Calculated minimum direct gaps are given here for 16 crystals of three elements. The method is HSE06+D3(BJ), and the program is VASP. Before these calculations, all structures were relaxed with LDA. The column of mean atomic mass needs no calculation. The formula fixes it.

```
crystal            mean atomic mass (u)  minimum direct gap (eV)
MgSiN2 (Pna2_1)                   20.10                     6.17
Si2GeN4 (Pm)                      26.40                     5.50
Ca2TeS (P-6m2)                    59.95                     3.60
Mg4Te3Se (P-43m)                  69.87                     3.05
NaLi2As (Heusler)                 27.95                     2.82
InAlN2 (Cm)                       42.45                     2.52
Mg2TeS (P3m1)                     52.07                     2.46
Zn4Te3Se (P-43m)                  90.41                     2.19
Cd8SeS7 (P3m1)                    75.17                     1.88
InAlSb2 (P-4m2)                   96.33                     1.61
Cd4Te3Se (P-43m)                 113.93                     1.55
Zn2TeS (P3m1)                     72.60                     1.34
Cd2TeSe (P3m1)                   107.85                     1.23
Pb4Te3Se (P-43m)                 161.32                     1.08
Cd2TeS (P3m1)                     96.12                     0.98
SrAgAs (P6_3/mmc)                 90.14                     0.67
```

The minimum direct gap ranges from 0.67 eV for SrAgAs to 6.17 eV for MgSiN2. The minimum direct gap and the mean atomic mass tend to move in opposite directions in this table. Compare Cd4Te3Se with SrAgAs. The minimum direct gap of Cd4Te3Se is larger: 1.55 eV against 0.67 eV. The mean atomic mass of Cd4Te3Se is higher: 113.93 u against 90.14 u. Zn4Te3Se and Zn2TeS likewise run against the tendency. The minimum direct gap of Zn4Te3Se, 2.19 eV, is larger than that of Zn2TeS, 1.34 eV. The mean atomic mass of Zn4Te3Se, 90.41 u, is still higher than that of Zn2TeS, 72.60 u. The 3 crystals that contain nitrogen have a mean minimum direct gap of 4.73 eV. For the others the mean is 1.88 eV.